# A table of density and volume per atom for elemental crystals

Listed below are 9 elemental crystals with their density and volume per atom, each worked out in VASP with RPBE.

```
crystal  structure  density (g/cm³)  volume per atom (Å³)
Rh        P6_3/mmc             11.9                 14.36
Rh             bcc             11.6                 14.75
Re             bcc             20.3                 15.23
Ga        P6_3/mmc              5.9                 19.70
Li        I4_1/amd              0.6                 20.80
Al         diamond              1.6                 28.29
Te        P6_3/mmc              6.3                 33.44
La             bcc              5.8                 40.04
Ca             bcc              1.5                 44.73
```

The volume per atom and the density mostly pull in opposite directions here: a larger volume per atom usually comes with a lower density. La goes against this: its volume per atom is larger than that of Li (40.04 Å³ against 20.80 Å³), yet its density is higher (5.8 g/cm³ against 0.6 g/cm³). Although the atoms of La take up more room than those of Li, La is the denser of the two. This is because its mean atomic mass is higher: 139 u compared with 7 u. Density is mean atomic mass over volume per atom, so the mass wins out here. Looking down the volume per atom column, the largest value belongs to Ca (44.73 Å³) and the smallest to Rh (P6_3/mmc) (14.36 Å³).

In general, RPBE gives slightly too large volumes and therefore slightly too low densities.